# Crystals that contain nitrogen: minimum direct gaps

We calculated minimum direct gaps for 13 crystals that contain nitrogen with GLLB-SC, using GPAW, and put the results in the table below. For the structures, we started from ones relaxed with PBE. The mean atomic mass follows directly from the chemical formula, so no calculation was needed for it.

| crystal | minimum direct gap (eV) | mean atomic mass (u) |
|---|---|---|
| NaNO3 (R-3c) | 5.77 | 17.00 |
| ScAl3N4 (P3m1) | 5.36 | 22.74 |
| Si5GeN8 (Pm) | 6.23 | 23.22 |
| MgZnSi2N4 (P2_1) | 5.81 | 25.24 |
| SiGeN2O (P2_1) | 5.88 | 28.95 |
| ZrSi2N4 (Cc) | 3.83 | 29.06 |
| Si3Ge2SnN8 (Pm) | 4.13 | 32.88 |
| NbNO (P2_1/c) | 3.32 | 40.97 |
| NbNO (I4_1md) | 3.01 | 40.97 |
| TaNbAl2N4O2 (P1) | 4.93 | 41.58 |
| Y6ScGaN8 (C2/m) | 2.11 | 47.51 |
| Hf3Si3N8 (R-3m) | 3.59 | 52.27 |
| Zr3Sn3N8 (R3) | 2.42 | 52.99 |

Crystals with a larger minimum direct gap mostly have a lower mean atomic mass. SiGeN2O and ScAl3N4 don't follow the trend. The minimum direct gap of SiGeN2O is 5.88 eV, that of ScAl3N4 5.36 eV, yet SiGeN2O has the higher mean atomic mass: 28.95 u against 22.74 u. Of the crystals listed, 3 contain germanium. Their minimum direct gap averages 5.41 eV, against 4.01 eV for the remaining ones.